Survey of formation energy, elastic constant C12 and lattice parameter c across crystals of space group P-62m that contain ruthenium

The table lists 6 crystals of space group P-62m that contain ruthenium with their formation energy, elastic constant C12 and lattice parameter c. All values were calculated with PET-MAD-S 1.6 in UPET 0.3.1.

```
crystal,formation energy (eV/atom),C12 (GPa),c (Å)
ZrVRu,-0.1668,145.04,4.25
Zr3VRu3Si2,-0.7681,89.58,3.82
LuRuB,-0.5212,184.09,3.29
HfRuC,-0.4119,161.17,3.27
ScRuB,-0.6475,149.79,3.22
TiRuC,-0.3958,214.25,3.14
```

The elastic constant C12 reaches its maximum for TiRuC and its minimum for Zr3VRu3Si2. The two values are 214.25 GPa and 89.58 GPa. An inverse trend is visible. Crystals with a higher elastic constant C12 mostly show a smaller lattice parameter c. LuRuB is an exception. Its elastic constant C12 is higher than that of ScRuB (184.09 GPa against 149.79 GPa). Yet its lattice parameter c, 3.29 Å, is larger than that of ScRuB, 3.22 Å.